**A table of crystals that contain tin with elastic constant C44 and density**

The elastic constant C44 and density below are computed values. We got them with GFN1-xTB in tblite, for 10 crystals that contain tin.

| crystal | C44 (GPa) | density (g/cm³) |
|---|---|---|
| Si5SnC6 (P3m1) | 96.8 | 4.0 |
| Si3Ge6Sn5 (R3m) | 18.2 | 4.9 |
| Si6SnPb (P-42m) | 33.2 | 4.1 |
| Si8Ge3Sn (P3m1) | 31.3 | 3.3 |
| Si2Sn (P3m1) | 25.4 | 3.8 |
| Si2GeSn (P31m) | 24.9 | 4.1 |
| Si5Sn3 (P-4m2) | 34.0 | 4.0 |
| Si2Ge7Sn (R3m) | 27.8 | 4.6 |
| GeSn (wurtzite) | 19.3 | 5.6 |
| Si3Ge2Sn5 (R3m) | 18.2 | 4.9 |

Now compare the density with the elastic constant C44. A higher density mostly comes with a lower elastic constant C44. The trend isn't perfect. Compare Si6SnPb with Si2Sn. Density: 4.1 g/cm³ and 3.8 g/cm³. Elastic constant C44: 33.2 GPa and 25.4 GPa. So Si6SnPb has the higher density, but its elastic constant C44 is higher. For the density, the two ends are GeSn at 5.6 g/cm³ and Si8Ge3Sn at 3.3 g/cm³.